Calculated mean nearest-neighbour distance and surface energy of films with (11-20) faces that contain oxygen

Using UPET at the PET-OMat-S+D3(BJ) level, the mean nearest-neighbour distance and surface energy were computed for 11 films with (11-20) faces that contain oxygen, and the table below reports them.

| crystal | crystal structure | film | mean nearest-neighbour distance (Å) | surface energy (J/m²) |
|---|---|---|---|---|
| BaSrO2(11-20) | R-3m | 3.8 Å | 2.3564 | 0.81 |
| LaLuO3(11-20) | P3m1 | 3.7 Å | 2.1408 | 1.17 |
| CdSnO3(11-20) | R-3 | 5.5 Å | 2.0717 | 1.23 |
| ZnGeO3(11-20) | R3c | 7.6 Å | 1.8443 | 1.30 |
| LaGdO3(11-20) | P3m1 | 7.6 Å | 2.2473 | 1.34 |
| MgZn3O4(11-20) | P3m1 | 4.9 Å | 1.9174 | 1.35 |
| SrSb2O6(11-20) | P-31m | 10.7 Å | 2.0316 | 1.41 |
| MgZnO2(11-20) | R3m | 9.7 Å | 1.9366 | 1.45 |
| NaCoO2(11-20) | R-3m | 4.3 Å | 1.9571 | 1.46 |
| BeO(11-20) | wurtzite | 5.4 Å | 1.5642 | 1.87 |
| AlGaO3(11-20) | R-3 | 7.4 Å | 1.8517 | 1.93 |

For most pairs of crystals in the table, the one whose surface energy is higher has the smaller mean nearest-neighbour distance. The comparison between NaCoO2(11-20) and ZnGeO3(11-20) departs from this pattern, since NaCoO2(11-20) has the higher surface energy, 1.46 J/m² against 1.30 J/m², while its mean nearest-neighbour distance is larger, 1.9571 Å against 1.8443 Å. Among all entries, BaSrO2(11-20) shows the largest mean nearest-neighbour distance and BeO(11-20) the smallest mean nearest-neighbour distance, with values of 2.3564 Å and 1.5642 Å respectively.